Shear modulus and density across crystals that contain gold, as calculated

Each of the 10 crystals that contain gold in this table has its shear modulus and density from a PBEsol calculation run in the unnamed plane-wave code.

```
crystal	structure	shear modulus (GPa)	density (g/cm³)
CoAu3	Cu3Au type	11.1	17.3
LiAu5	F-43m	33.3	14.9
V5Au	Cmmm	76.4	9.2
Cs2AuPCl6	P4/mmm	14.5	4.4
ScAuGe	half-Heusler	44.8	8.8
AuRu	WC type	63.7	16.3
AlInAu2O4	R-3m	46.4	9.8
Ga2Au	CdI2 type	26.5	10.8
RbAuI2Br	P-1	4.4	5.5
CoCuAuSn	Pmmm	51.0	12.5
```

Set against each other, the densities and shear moduli of these crystals scatter without a clear pattern. No other crystal in the table reaches the density of CoAu3, 17.3 g/cm³, and none falls below that of Cs2AuPCl6, 4.4 g/cm³.